For this exercise we computed the band gap and mean nearest-neighbour distance of 7 crystals of space group Cm that contain phosphorus with r2SCAN+D3(BJ), using the unnamed plane-wave code, and collected the results in the following table. Unlike the other columns, the mean atomic mass was not calculated but simply follows from the formula of each crystal.

\begin{tabular}{lrrr}
\hline
crystal & band gap (eV) & mean atomic mass (u) & mean nearest-neighbour distance (Å) \\
\hline
Nb2As3P & 0.00 & 74 & 2.57 \\
B2AsP & 1.22 & 32 & 1.98 \\
AlGaAsP & 1.77 & 51 & 2.38 \\
In4AsP3 & 0.82 & 78 & 2.55 \\
As3PTe6 & 0.23 & 102 & 2.71 \\
Ga4AsP3 & 1.76 & 56 & 2.36 \\
Al4AsP3 & 1.78 & 34 & 2.37 \\
\hline
\end{tabular}

There is a general tendency in the table for the mean nearest-neighbour distance to increase as the mean atomic mass increases. Not every pair follows the trend. Compare In4AsP3 and Nb2As3P: the mean atomic mass is 78 u for In4AsP3 and 74 u for Nb2As3P, while the mean nearest-neighbour distance is 2.55 Å and 2.57 Å, so here the mean nearest-neighbour distance is smaller for the crystal whose mean atomic mass is higher. Consider the series Al4AsP3 2.37 Å, Ga4AsP3 2.36 Å, In4AsP3 2.55 Å, in which a single element is replaced by the next one down its group. The mean nearest-neighbour distance goes up at some steps and down at others. Of all the crystals here, As3PTe6 has the largest mean nearest-neighbour distance (2.71 Å), while B2AsP has the smallest (1.98 Å).